The interlayer binding energy and band gap shown here were obtained from r2SCAN+D3(BJ) calculations in VASP 6.6.1 for 10 sheets that contain selenium.

| crystal | form | binding energy of the two layers (J/m²) | band gap (eV) |
|---|---|---|---|
| TiSe2 | turned 180°, Se over a deeper Se | 0.37 | 0.00 |
| BiSbSe3 | turned 180°, Se over Sb | 0.31 | 0.67 |
| HfSeS | parallel, Se over Hf | 0.29 | 1.03 |
| SnSeS | turned 180°, Se over Se | 0.28 | 1.13 |
| GaInSeS | parallel, Se over a hollow | 0.25 | 1.68 |
| In2SeS | parallel, S over In | 0.25 | 1.63 |
| Ga2TeSe | turned 180°, Se over a hollow | 0.25 | 1.37 |
| GaInSe2 | turned 180°, Se over a hollow | 0.25 | 1.47 |
| BiSbTeSe2 | turned 180°, Se over Se | 0.18 | 1.03 |
| GaSe | turned 180°, Se over Se | 0.17 | 2.21 |

I found that a higher interlayer binding energy usually went together with a smaller band gap. This did not hold for GaInSeS and BiSbTeSe2. The interlayer binding energy of GaInSeS was higher, 0.25 J/m² against 0.18 J/m², yet its band gap was larger, 1.68 eV against 1.03 eV.

Of all the crystals in the table, TiSe2 had the highest interlayer binding energy (0.37 J/m²), and GaSe had the lowest interlayer binding energy (0.17 J/m²). The 4 crystals that contain gallium had a mean interlayer binding energy of 0.23 J/m², while the mean for the remaining crystals was 0.28 J/m².